The table lists maximum gap near the Fermi level and change in volume per atom for 13 point defects in crystals that contain tellurium, calculated with PBE in VASP.

| crystal | crystal structure | defect | max. gap near the Fermi level (eV) | change in volume (%) |
|---|---|---|---|---|
| TeO3 | R-3c | F-doped, cell of 32 atoms | 0.944 | 2.718 |
| ZnGa2Te4 | I-4 | Cd-doped, cell of 35 atoms | 1.014 | 0.618 |
| Pb6Te5Se | C2/m | P-doped, cell of 24 atoms | 0.568 | -3.016 |
| MgCd2Te2S | Imm2 | 10% Al, +2% biaxial strain in the (100) plane | 0.588 | -0.709 |
| Cd4TeSe3 | Cm | 12.5% Sb | 0.503 | 2.712 |
| Pb2TeS | R-3m | 14.3% Se, −1.5% biaxial strain in the (0001) plane | 0.363 | 0.947 |
| Zn6Te5S | Cm | Ga-doped, cell of 36 atoms | 0.412 | 1.129 |
| Cd4TeS3 | Amm2 | 8.33% I | 0.221 | 3.594 |
| HgZnTe2 | P3m1 | 11.1% Bi | 0.201 | 1.835 |
| Cd2TeSe | P-4m2 | Cl-doped, cell of 32 atoms | 0.412 | 1.382 |
| Mg3Cd5Te8 | Amm2 | Au-doped, cell of 32 atoms | 0.861 | -0.956 |
| CsLiTeO4 | I-4 | Ta-doped, cell of 28 atoms | 2.675 | 1.182 |
| HgTe | P3_221 | Ga-doped, cell of 24 atoms | 0.238 | -2.708 |

The largest change in volume per atom belongs to Cd4TeS3 with 8.33% I (3.594 %), the smallest to P-doped Pb6Te5Se (-3.016 %). The table shows no consistent connection between change in volume per atom and maximum gap near the Fermi level.